### Effective electron mass and maximum zone-centre phonon frequency without LO shift of crystals that contain chlorine, calculated values

The following table reports calculated effective electron mass and maximum zone-centre phonon frequency without LO shift for 13 crystals that contain chlorine. The calculations were made with PBE+D3(BJ), and VASP was used throughout.

\begin{tabular}{lrrr}
\hline
crystal & structure & electron mass (mₑ) & max. phonon at Γ, no LO shift (cm⁻¹) \\
\hline
Na2CaH2Cl2 & P4/mmm & 0.620 & 1546.18 \\
HgICl & P-4m2 & 0.189 & 209.86 \\
Cd2HgCl6 & C2/m & 0.456 & 222.22 \\
Al2PBrCl2 & P2/m & 0.557 & 538.47 \\
Cs2CaH2Cl2 & P4/mmm & 1.096 & 829.35 \\
CaCdCl4 & P2/m & 0.483 & 262.76 \\
Zr2BrN2Cl & R3m & 0.849 & 603.90 \\
BeBrCl & Pbam & 0.470 & 653.74 \\
NaInCl4 & P3m1 & 0.290 & 260.63 \\
ZnCdCl4 & P2/m & 0.371 & 247.36 \\
K3BrCl2 & P-3m1 & 0.375 & 129.60 \\
Ca3Ga2Cl2O5 & I4/mmm & 0.388 & 772.95 \\
Mg2Br3Cl & P2/m & 0.307 & 321.55 \\
\hline
\end{tabular}

At the upper end of the range in effective electron mass stands Cs2CaH2Cl2, with 1.096 mₑ. At the lower end stands HgICl, with 0.189 mₑ. In general, a larger effective electron mass is accompanied by a higher maximum zone-centre phonon frequency without LO shift, though the relation is not strict. An exception is found in Cd2HgCl6 and Mg2Br3Cl. The effective electron mass of Cd2HgCl6 is larger (0.456 mₑ against 0.307 mₑ), but its maximum zone-centre phonon frequency without LO shift, at 222.22 cm⁻¹, is lower than that of Mg2Br3Cl, at 321.55 cm⁻¹. Of the crystals listed, 4 contain calcium. Their mean effective electron mass is 0.647 mₑ, compared with 0.429 mₑ for the others.